Below, the effective electron mass and Poisson's ratio of 6 crystals that contain bromine are shown. These values were obtained from vdW-DF-cx calculations in SIESTA 5.4.2. The mean atomic mass is fixed by the formula. It is not obtained from the calculations.

```
crystal   structure  electron mass (mₑ)  mean atomic mass (u)  Poisson's ratio
Na4BrF3       Pm-3m                 0.5                    29           0.2245
Na2BrF       P4/mmm                 0.4                    36           0.2402
Mg2PBr          R3m                 0.2                    40           0.3479
Na4Br3F       Pm-3m                 0.4                    44           0.2458
NaBr      rock salt                 0.3                    51           0.2537
Cs3BrCl2       Immm                 0.4                    92           0.3037
```

- When the crystals are compared, a higher Poisson's ratio is usually matched by a smaller effective electron mass.
- One exception is Cs3BrCl2 compared with NaBr: Cs3BrCl2 has the higher Poisson's ratio of the two (0.3037 against 0.2537), yet its effective electron mass is larger (0.4 mₑ against 0.3 mₑ).
- Of all entries, the Poisson's ratio of Mg2PBr is highest (0.3479). That of Na4BrF3 is lowest (0.2245).
- If only the 3 crystals that contain fluorine are taken, the mean Poisson's ratio is 0.2368. For the others, the mean is 0.3018.